The table lists the change in volume per atom and distance to the site's neighbours of 16 point defects in crystals that contain lanthanum. All values were calculated with SevenNet-0 in SevenNet 0.13.0.

```
crystal       crystal structure                      defect  change in volume (%)  mean distance to neighbours (Å)
LaTaO4                   P2_1/c   W-doped, cell of 24 atoms                 0.189                             2.02
LaLuTa2O8                    C2  Nb-doped, cell of 24 atoms                 0.294                             1.92
SrLaAlO4                   I4mm   N-doped, cell of 35 atoms                 0.658                             2.07
La2O3                     P-3m1   F-doped, cell of 30 atoms                 0.702                             2.52
CsLaS2                     R-3m  As-doped, cell of 28 atoms                 1.228                             3.06
La2Zn2SbAsO2               P4mm                    12.5% Ga                 0.265                             2.84
LaGdSO2                    P3m1                     16.7% F                 0.875                             2.51
LaNbInC                  P6_3mc                      25% Al                -1.894                             3.34
KLaRu2O6                   Amm2  Sb-doped, cell of 30 atoms                 1.612                             2.04
La2Ti2O7                  Fd-3m  Ce-doped, cell of 44 atoms                -0.279                             2.19
La2AuPt                    Amm2                    8.33% Sr                 0.359                             3.24
LaNiO3                     R-3c  Sr-doped, cell of 40 atoms                -0.390                             2.70
Ca3LaSi8                  P-4m2                    12.5% Al                 1.194                             2.45
LaCl3                    P6_3/m   S-doped, cell of 24 atoms                 1.125                             3.30
LaPt2Si2                 P4/nmm                      25% Pd                 0.022                             2.52
LaTa3O9                    C2/m   N-doped, cell of 26 atoms                 0.802                             1.90
```

The distance to the site's neighbours is largest for LaNbInC with 25% Al, 3.34 Å, and smallest for N-doped LaTa3O9, 1.90 Å. No consistent relation between the distance to the site's neighbours and the change in volume per atom appears in this set. Compare LaNbInC with 25% Al and S-doped LaCl3. Distance to the site's neighbours: 3.34 Å and 3.30 Å. Change in volume per atom: -1.894 % and 1.125 %. Similar distance to the site's neighbours, different change in volume per atom.